**Calculated band gap and formation energy for crystals that contain cadmium**

For 13 crystals that contain cadmium, band gap and formation energy were calculated with HSE06, using the unnamed plane-wave code. The table gives the results.

```
crystal      structure  band gap (eV)  formation energy (eV/atom)
CdSiN2          Pna2_1           2.85                      -0.616
HfCdN2            P3m1           2.20                      -0.825
MgCd2Se3            Cc           2.16                      -0.982
CdAg2SiS4        I-42m           2.09                      -0.569
MgCd2Te3            Pm           2.02                      -0.746
Cd2SiSnP4          I-4           1.97                      -0.219
MgCd5Te6            Pm           1.77                      -0.672
CdCu2SnSe4       I-42m           0.71                      -0.503
CdAg2SnTe3S         Cc           0.61                      -0.340
CdCu2SnTe4        Aem2           0.00                      -0.276
InCd2N            R-3m           0.00                       0.459
Mn2CdReGe2        Cccm           0.00                       0.164
CdPb3Se4         Pm-3m           0.00                      -0.565
```

Of the crystals listed, 3 contain silicon. For them the band gap averages 2.30 eV. The remaining crystals average 0.95 eV. Mostly, the formation energy is lower in crystals whose band gap is larger. The tendency does not always hold. For Cd2SiSnP4, the band gap is larger than for CdPb3Se4 (1.97 eV against 0.00 eV), and still its formation energy is higher (-0.219 eV/atom against -0.565 eV/atom). The same break shows for CdSiN2 against MgCd2Se3. With the larger band gap, 2.85 eV against 2.16 eV, CdSiN2 still has a formation energy that is higher, -0.616 eV/atom against -0.982 eV/atom.

Such calculations leave open whether all of these crystals can be made. Some of them exist only on paper.